Calculated Debye temperature and effective hole mass of crystals that contain silicon

For 13 crystals that contain silicon, the Debye temperature and effective hole mass were calculated with PBEsol in GPAW. The results are given in the following table.

```
crystal,structure,elastic Debye temperature (K),hole mass (mₑ)
ScTaSi2O8,I-4m2,680.69,2.298
ZrHfTiSiO8,Imm2,616.60,1.782
Hf2SiGeO8,I-4,545.37,1.403
SiGeSn2O8,Imm2,609.42,1.362
SiO2,P4_2/mnm,1156.85,1.242
TiSiC2,P-4m2,590.30,1.202
SiSn3C4,P-43m,549.08,0.494
Mg6SiTe2C,Fm-3m,374.08,0.233
Be2SiGeAs3P,P1,462.99,0.214
Si9Ge,I-4,575.44,0.208
Be2SiGeAs4,I-4,429.83,0.196
Be2SiSnAs4,I-4,386.88,0.183
Ga2SiSe,I-42d,319.58,0.167
```

A tendency is apparent: where the effective hole mass is larger, the Debye temperature is usually higher as well. One exception is Hf2SiGeO8, compared with TiSiC2. Although the effective hole mass of Hf2SiGeO8 is larger (1.403 mₑ against 1.202 mₑ), its Debye temperature (545.37 K) is lower than that of TiSiC2 (590.30 K).